For 9 crystals of space group P4/nmm we calculated the elastic constant C33 and maximum zone-centre phonon frequency without LO shift with PBEsol, using Quantum ESPRESSO 7.5, and the results are collected in the following table.

```
crystal  C33 (GPa)  max. phonon at Γ, no LO shift (cm⁻¹)
NaLiTe          42                                 362.2
LiBeSb          62                                 488.9
SrZnSbF         62                                 259.5
SrZnAsF         80                                 292.3
SrZnPF          92                                 332.1
LiBeP          117                                 627.7
SrZnNF         157                                 436.1
ScInN2         317                                 586.3
TiVN           449                                 646.8
```

Crystals with a higher maximum zone-centre phonon frequency without LO shift mostly have a higher elastic constant C33 as well. Not every pair fits. LiBeSb has a maximum zone-centre phonon frequency without LO shift of 488.9 cm⁻¹ and SrZnPF one of 332.1 cm⁻¹, so the maximum zone-centre phonon frequency without LO shift of LiBeSb is higher, but the elastic constant C33 of LiBeSb is lower: 62 GPa, compared with 92 GPa for SrZnPF. Taking only the 4 crystals that contain zinc, we get a mean maximum zone-centre phonon frequency without LO shift of 330.0 cm⁻¹. The other crystals give 542.4 cm⁻¹.